# Crystals that contain iron, calculated volume per atom and maximum atomic spin moment

The following volume per atom and maximum atomic spin moment values were obtained from VASP calculations with PBEsol. The set comprised 7 crystals that contain iron. No calculation was needed for the mean atomic mass, which followed from the formula.

```
crystal,volume per atom (Å³),max. spin moment of an atom (μB),mean atomic mass (u)
CdFe2O4 (I4_1/amd),11.58,3.7,41.2
Fe3Te4 (C2/m),19.29,2.1,96.8
YCr5Fe7 (Imm2),11.86,1.6,56.9
MnFeCo (Cmme),10.78,2.3,56.6
FeCuSO (Cm),12.78,3.2,41.9
AlFe6Ge2 (P-62m),11.83,2.1,56.4
AlFe2Sn (Heusler),12.97,0.2,64.3
```

The maximum atomic spin moment ranged from 0.2 μB for AlFe2Sn to 3.7 μB for CdFe2O4. As a rule, where the maximum atomic spin moment was larger, the mean atomic mass was lower. Against the tendency, Fe3Te4 shows a larger maximum atomic spin moment than YCr5Fe7 (2.1 μB vs. 1.6 μB), while its mean atomic mass is higher (96.8 u vs. 56.9 u).